## Calculated mean nearest-neighbour distance, band gap, ionisation energy and surface energy of films that contain beryllium

Below are 7 films that contain beryllium with their mean nearest-neighbour distance, band gap, ionisation energy and surface energy, all computed with r2SCAN using VASP.

| crystal | crystal structure | film | mean nearest-neighbour distance (Å) | band gap (eV) | ionisation energy (eV) | surface energy (J/m²) |
|---|---|---|---|---|---|---|
| BeF2(0001) | P3_121 | 12.2 Å | 1.5125 | 7.92 | 10.160 | 0.95 |
| BeO(001) | P4_2/mnm | 13.4 Å | 1.5886 | 6.24 | 7.306 | 1.95 |
| BeS(10-10) | wurtzite | 14.8 Å | 2.0665 | 4.02 | 6.632 | 0.62 |
| Be4CdSe2S3(11-20) | R3m | 3.6 Å | 2.0772 | 3.62 | 6.703 | 0.30 |
| MgBeSe2(11-20) | P3m1 | 11.6 Å | 2.2906 | 3.62 | 6.055 | 0.31 |
| Zn2BeS3(11-20) | P3m1 | 5.5 Å | 2.1606 | 2.89 | 6.449 | 0.55 |
| BeCd4Te3Se2(010) | Cm | 6.5 Å | 2.5337 | 2.04 | 5.737 | 0.32 |

The band gap ranges from 2.04 eV for BeCd4Te3Se2(010) to 7.92 eV for BeF2(0001). On the whole, the band gap is smaller for crystals whose mean nearest-neighbour distance is larger.

Not every pair fits. Although the mean nearest-neighbour distance of MgBeSe2(11-20) is larger than that of Zn2BeS3(11-20) (2.2906 Å, 2.1606 Å), its band gap, 3.62 eV, is larger than the 2.89 eV of Zn2BeS3(11-20). If the table is split, the 3 crystals that contain selenium come to a mean band gap of 3.09 eV, the rest to 5.27 eV.